# Calculated change in volume per atom, substitution energy and distance to the site's neighbours of point defects in crystals that contain antimony

Listed below are 13 point defects in crystals that contain antimony and their change in volume per atom, substitution energy and distance to the site's neighbours, each computed in VASP with r2SCAN.

```json
[
  {"crystal": "SrHfSb2", "crystal structure": "R-3m", "defect": "Se-doped, cell of 28 atoms", "change in volume (%)": -1.418, "substitution energy (eV)": -1.361, "mean distance to neighbours (Å)": 3.07},
  {"crystal": "AuSb2", "crystal structure": "Pa-3", "defect": "Ga-doped, cell of 24 atoms", "change in volume (%)": 0.409, "substitution energy (eV)": 0.364, "mean distance to neighbours (Å)": 2.83},
  {"crystal": "Ga6Sb5As", "crystal structure": "Cm", "defect": "Al-doped, cell of 36 atoms", "change in volume (%)": 0.009, "substitution energy (eV)": -0.039, "mean distance to neighbours (Å)": 2.67},
  {"crystal": "AlIn2SbAs2", "crystal structure": "P3m1", "defect": "Si-doped, cell of 24 atoms", "change in volume (%)": 0.247, "substitution energy (eV)": 1.863, "mean distance to neighbours (Å)": 2.59},
  {"crystal": "AlIn4Sb4As", "crystal structure": "R3m", "defect": "Mg-doped, cell of 30 atoms", "change in volume (%)": -0.684, "substitution energy (eV)": 0.161, "mean distance to neighbours (Å)": 2.77},
  {"crystal": "Al2GaSb3", "crystal structure": "I-4m2", "defect": "Si-doped, cell of 30 atoms", "change in volume (%)": -1.709, "substitution energy (eV)": 1.303, "mean distance to neighbours (Å)": 2.45},
  {"crystal": "TiSb2", "crystal structure": "I4/mcm", "defect": "Zr-doped, cell of 24 atoms", "change in volume (%)": 1.680, "substitution energy (eV)": -0.408, "mean distance to neighbours (Å)": 2.99},
  {"crystal": "Al2In3Sb3As2", "crystal structure": "R3m", "defect": "Cd-doped, cell of 30 atoms", "change in volume (%)": 0.310, "substitution energy (eV)": 0.177, "mean distance to neighbours (Å)": 2.77},
  {"crystal": "Ga3SbAs2", "crystal structure": "P3m1", "defect": "Sn-doped, cell of 24 atoms", "change in volume (%)": -0.485, "substitution energy (eV)": 0.741, "mean distance to neighbours (Å)": 2.58},
  {"crystal": "CuSbS2", "crystal structure": "Pnma", "defect": "As-doped, cell of 32 atoms", "change in volume (%)": 3.850, "substitution energy (eV)": 2.783, "mean distance to neighbours (Å)": 2.66},
  {"crystal": "AgSbTe2", "crystal structure": "R-3m", "defect": "Pb-doped, cell of 28 atoms", "change in volume (%)": 2.439, "substitution energy (eV)": -0.202, "mean distance to neighbours (Å)": 3.16},
  {"crystal": "GaAlSb2", "crystal structure": "Pm", "defect": "Si-doped, cell of 24 atoms", "change in volume (%)": 0.549, "substitution energy (eV)": 1.533, "mean distance to neighbours (Å)": 2.65},
  {"crystal": "AlBSb2", "crystal structure": "R3m", "defect": "Ge-doped, cell of 28 atoms", "change in volume (%)": 3.544, "substitution energy (eV)": -0.788, "mean distance to neighbours (Å)": 2.75}
]
```

The lowest substitution energy was calculated for Se-doped SrHfSb2, −1.361 eV, whereas As-doped CuSbS2 reaches the highest substitution energy in the set, 2.783 eV. In general, the substitution energy is lower where the distance to the site's neighbours is larger. Compare Ga-doped AuSb2 and Al-doped Ga6Sb5As: the distance to the site's neighbours is larger for Ga-doped AuSb2 (2.83 Å against 2.67 Å), whereas the substitution energy of Ga-doped AuSb2 is higher (0.364 eV against −0.039 eV). This does not follow the tendency. Al-doped Ga6Sb5As and As-doped CuSbS2 have nearly the same distance to the site's neighbours (2.67 Å and 2.66 Å) but clearly different substitution energies (−0.039 eV and 2.783 eV).

Neutral defects are considered, with energies referred to the pure elements as the source and sink of atoms.